Maximum shift of a host atom and outward shift of the neighbours of point defects in crystals that contain rubidium

Each of the 14 point defects in crystals that contain rubidium in the table was calculated with MACE-MPA-0 in MACE, and the columns give the maximum shift of a host atom and outward shift of the neighbours that came out.

| crystal | crystal structure | defect | max. shift of a host atom (Å) | mean outward shift of neighbours (Å) |
|---|---|---|---|---|
| RbKSn2O3 | R-3m | O vacancy, +1% biaxial strain in the (0001) plane, cell of 27 atoms | 0.192 | -0.19 |
| Rb3AuO2 | R-3c | Rb vacancy, cell of 23 atoms | 0.725 | 0.24 |
| CsRbO | half-Heusler | Rb vacancy, −0.5% biaxial strain in the (001) plane, cell of 23 atoms | 0.349 | 0.13 |
| RbYS2 | R-3m | Rb vacancy, cell of 27 atoms | 0.099 | 0.03 |
| Rb3Mn2Cl7 | I4/mmm | Rb vacancy (12-fold site), cell of 23 atoms | 0.139 | 0.00 |
| Cs3RbCl4 | Cmmm | Rb-on-Cs antisite (site 2 of 2), cell of 32 atoms | 0.049 | -0.05 |
| Rb | bcc | Rb vacancy, cell of 31 atoms | 0.094 | -0.09 |
| RbMnF3 | cubic perovskite | Rb vacancy, cell of 29 atoms | 0.108 | 0.07 |
| RbLuO2 | R-3m | O vacancy, cell of 27 atoms | 0.184 | 0.18 |
| Rb4GeS4 | P-43m | Ge vacancy, cell of 35 atoms | 0.863 | 0.86 |
| RbTmS2 | R-3m | Tm vacancy, cell of 27 atoms | 0.288 | 0.27 |
| Cs2RbI3 | I4/mmm | Rb-on-Cs antisite, cell of 30 atoms | 0.105 | -0.10 |
| CsRbH2 | R-3m | Rb vacancy, cell of 27 atoms | 0.294 | 0.28 |
| CsRbOs4O12 | F-43m | O vacancy (site 2 of 2), cell of 35 atoms | 0.394 | 0.14 |

There is a tendency in the table: a larger outward shift of the neighbours mostly comes with a larger maximum shift of a host atom. Compare the Rb vacancy in RbYS2 with the O vacancy in RbKSn2O3. Although the Rb vacancy in RbYS2 has a larger outward shift of the neighbours (0.03 Å versus -0.19 Å), its maximum shift of a host atom is smaller (0.099 Å versus 0.192 Å). The Tm vacancy in RbTmS2 and the O vacancy in CsRbOs4O12 do not follow the tendency either. With 0.27 Å for the Tm vacancy in RbTmS2 and 0.14 Å for the O vacancy in CsRbOs4O12, the outward shift of the neighbours is larger for the Tm vacancy in RbTmS2, while the maximum shift of a host atom is smaller for the Tm vacancy in RbTmS2, at 0.288 Å against 0.394 Å. The largest outward shift of the neighbours belongs to the Ge vacancy in Rb4GeS4 (0.86 Å), the smallest outward shift of the neighbours to the O vacancy in RbKSn2O3 (-0.19 Å). Of the crystals in the table, 3 contain sulfur. Their mean outward shift of the neighbours is 0.39 Å, while the others have a mean of 0.06 Å.